r2SCAN calculations in the unnamed code gave the density, mean nearest-neighbour distance and net spin moment per atom listed here for 10 crystals of space group P4/mmm.

| crystal | density (g/cm³) | mean nearest-neighbour distance (Å) | net moment per atom (μB) |
|---|---|---|---|
| AlFe6SnC2 | 7.4 | 2.076 | 1.147 |
| HfVCo2 | 10.3 | 2.630 | 0.807 |
| Sr2NbFeO6 | 5.5 | 2.109 | 0.475 |
| VAl2Ge | 5.0 | 2.722 | 0.386 |
| CePrH6 | 6.0 | 2.340 | 0.382 |
| BiVO4 | 8.4 | 2.148 | 0.229 |
| MnIr | 15.0 | 2.650 | 0.000 |
| NaFeBr4 | 3.2 | 2.743 | 0.000 |
| KFeBr4 | 3.2 | 2.748 | 0.000 |
| VAg3 | 9.3 | 2.838 | 0.000 |

Where the net spin moment per atom is larger, the mean nearest-neighbour distance tends to be smaller. Compare HfVCo2 and BiVO4: the net spin moment per atom is 0.807 μB against 0.229 μB, so larger for HfVCo2, but the mean nearest-neighbour distance of HfVCo2, 2.630 Å, is larger than the 2.148 Å of BiVO4.